Point defects in crystals that contain germanium: maximum atomic spin moment and gap between filled and empty levels

Calculated maximum atomic spin moment and gap between filled and empty levels are given for 12 point defects in crystals that contain germanium, using r2SCAN as implemented in VASP. Prior to these calculations, the geometries were relaxed using PBE.

| crystal | crystal structure | defect | max. spin moment of an atom (μB) | gap between filled and empty levels (eV) |
|---|---|---|---|---|
| SiGe | P-6m2 | Fe-doped, cell of 36 atoms | 3.113 | 0.000 |
| Si5GeN8 | Pm | Si vacancy (site 4 of 5), cell of 27 atoms | 0.675 | 0.000 |
| Si7Ge | P-43m | Si vacancy (next to 1 Ge and 3 Si), cell of 31 atoms | 0.174 | 0.000 |
| MgZnSiGeO6 | R3 | Ge vacancy, cell of 39 atoms | 0.518 | 0.000 |
| HfGe2SnO8 | I-4 | Ga-doped, cell of 48 atoms | 0.099 | 0.000 |
| SiGeN2O | Cm | Ge vacancy, cell of 29 atoms | 0.712 | 0.739 |
| Ge2AsP | – | 11.1% Si, sheet | 0.231 | 0.788 |
| Mg2GeSnN4 | Pc | 12.5% C | 0.375 | 0.944 |
| Si2GeN4 | P2_1/m | 6.25% C | 0.388 | 1.120 |
| ZrHfGe2O8 | I-4 | Ge vacancy (site 1 of 2), cell of 23 atoms | 0.670 | 1.213 |
| Si3GeO8 | Cmmm | 12.5% N | 0.611 | 1.693 |
| Hf2SiGeO8 | I-4 | 12.5% N | 0.579 | 1.934 |

Across these crystals, gap between filled and empty levels does not follow maximum atomic spin moment in any evident way.